# Density of states near the Fermi level and substitution energy for a set of tellurium-doped crystals

The table lists the density of states near the Fermi level and substitution energy of 10 tellurium-doped crystals, calculated with PBEsol in GPAW.

| crystal | crystal structure | defect | DOS within 0.4 eV of the Fermi level (states/eV per atom) | substitution energy (eV) |
|---|---|---|---|---|
| In2SbP | R3m | Te-doped, cell of 28 atoms | 0.12 | -0.08 |
| B4PN3 | Pmm2 | Te-doped, cell of 32 atoms | 0.05 | 6.76 |
| Mg2AsH | P4/mmm | Te-doped, cell of 32 atoms | 0.07 | -0.01 |
| SiAs2 | Pa-3 | Te-doped, cell of 24 atoms | 0.23 | 0.52 |
| In2SbAs | R3m | Te-doped, cell of 28 atoms | 0.14 | -0.08 |
| HfCu2P2 | P-3m1 | Te-doped, cell of 30 atoms | 0.20 | 1.43 |
| InB2AsP2 | I-4m2 | Te-doped, cell of 30 atoms | 0.15 | 1.84 |
| RbSr3AsSe2 | P4/mmm | Te-doped, cell of 28 atoms | 0.23 | -1.53 |
| MgAgSb | I-4m2 | Te-doped, +1.2% biaxial strain in the (001) plane, cell of 24 atoms | 0.18 | 0.14 |
| MgCuAs | P4/nmm | Te-doped, cell of 24 atoms | 0.14 | 0.82 |

The data give no consistent trend linking density of states near the Fermi level to substitution energy. Among the listed crystals, substitution energy is highest for Te-doped B4PN3 (6.76 eV) and lowest for Te-doped RbSr3AsSe2 (-1.53 eV). The defects considered carry no charge, and the elemental phases serve as the source and sink of exchanged atoms.